The table below covers 10 crystals that contain lead. The Sommerfeld coefficient, maximum instantaneous d-shell moment and quasiparticle mass enhancement in it were calculated with PBEsol+DMFT, using w2dynamics. We took the structures as relaxed with r2SCAN and then ran the calculations on them. The DMFT results are for the paramagnetic state at 600 K. The mean atomic mass is set by the formula alone, and the calculations don't enter into it.

| crystal | structure | mean atomic mass (u) | Sommerfeld coefficient γ (mJ/(K²·mol of atoms)) | max. instantaneous moment of a d shell (μB) | mass enhancement |
|---|---|---|---|---|---|
| Ni3Pb | Cu3Au type | 96 | 2.4 | 1.0 | 1.736 |
| Ti2Pb2O5 | P4/mmm | 66 | 0.8 | 1.2 | 1.199 |
| TiTaPb2O6 | P4/mmm | 74 | 0.9 | 1.3 | 1.355 |
| Co2Sn3Pb | Fmm2 | 114 | 1.9 | 1.4 | 1.411 |
| In3Ru2Pb | Fmmm | 126 | 1.4 | 1.5 | 1.125 |
| CoPb2 | I4/mcm | 158 | 2.9 | 1.5 | 1.698 |
| InRu2Pb3 | Fmmm | 156 | 2.6 | 1.5 | 1.179 |
| RuPb2 | P4/mmm | 172 | 4.1 | 1.5 | 1.198 |
| FeGePb | Pbcm | 112 | 18.9 | 2.3 | 4.046 |
| FeGePb | Ima2 | 112 | 21.6 | 2.3 | 4.636 |

So Sommerfeld coefficient and maximum instantaneous d-shell moment tend to rise together, and a larger Sommerfeld coefficient generally means a larger maximum instantaneous d-shell moment. Not every crystal fits, though. Ni3Pb has a Sommerfeld coefficient of 2.4 mJ/(K²·mol of atoms) against 0.9 mJ/(K²·mol of atoms) for TiTaPb2O6, but its maximum instantaneous d-shell moment, at 1.0 μB, is smaller than the 1.3 μB of TiTaPb2O6. For Sommerfeld coefficient, the two ends are FeGePb (Ima2) at 21.6 mJ/(K²·mol of atoms) and Ti2Pb2O5 at 0.8 mJ/(K²·mol of atoms).